**Results for crystals of space group P3m1 that contain carbon: density, formation energy and mean nearest-neighbour distance**

The table lists the density, formation energy and mean nearest-neighbour distance of 9 crystals of space group P3m1 that contain carbon, calculated with LDA in SIESTA 5.4.2.

| crystal | density (g/cm³) | formation energy (eV/atom) | mean nearest-neighbour distance (Å) |
|---|---|---|---|
| TiSi3C4 | 3.44 | −0.18 | 1.90 |
| HfSi3C4 | 5.60 | −0.13 | 1.92 |
| HfTiSi4C6 | 4.96 | −0.11 | 1.92 |
| ZrSi3C4 | 3.99 | −0.09 | 1.92 |
| SiGeSn3C3 | 6.15 | 0.47 | 2.03 |
| Nb2MoCN2 | 8.56 | −1.03 | 2.15 |
| ZrNb2CN2 | 7.94 | −1.51 | 2.21 |
| ZrSiSnC | 5.96 | 0.27 | 2.31 |
| GePb3C2 | 8.85 | 1.24 | 2.37 |

Where the density is higher, the mean nearest-neighbour distance is mostly larger too. The trend does not hold for Nb2MoCN2 against ZrSiSnC. Although Nb2MoCN2 has a higher density, 8.56 g/cm³ compared with 5.96 g/cm³, its mean nearest-neighbour distance of 2.15 Å is smaller than the 2.31 Å of ZrSiSnC. GePb3C2 shows the largest mean nearest-neighbour distance of the set, 2.37 Å, and TiSi3C4 the smallest, 1.90 Å.